Calculations with PET-OMAD-S in UPET 0.3.1 were carried out for 8 crystals of space group I-4m2. The resulting Debye temperature and elastic constant C11 are summarized in the table.

```
crystal    elastic Debye temperature (K)  C11 (GPa)
AlIn2Bi2P                         187.20      73.77
MgZn2Se2S                         271.51      99.50
Si5Ge3C2                          523.82     197.04
HfPtRuSi2                         379.97     288.16
TiSi2C3                           700.45     388.31
HfMoN                             399.81     397.62
TiMoC                             493.03     415.81
TaNb2VC4                          611.91     584.87
```

Values of the elastic constant C11 range from 73.77 GPa for AlIn2Bi2P to 584.87 GPa for TaNb2VC4. A broad positive relation between Debye temperature and elastic constant C11 is seen: the crystals with a higher Debye temperature mostly show a higher elastic constant C11. The tendency does not hold for Si5Ge3C2 and HfMoN. With a Debye temperature of 523.82 K, Si5Ge3C2 exceeds HfMoN (399.81 K), but its elastic constant C11, 197.04 GPa, is lower than that of HfMoN, 397.62 GPa.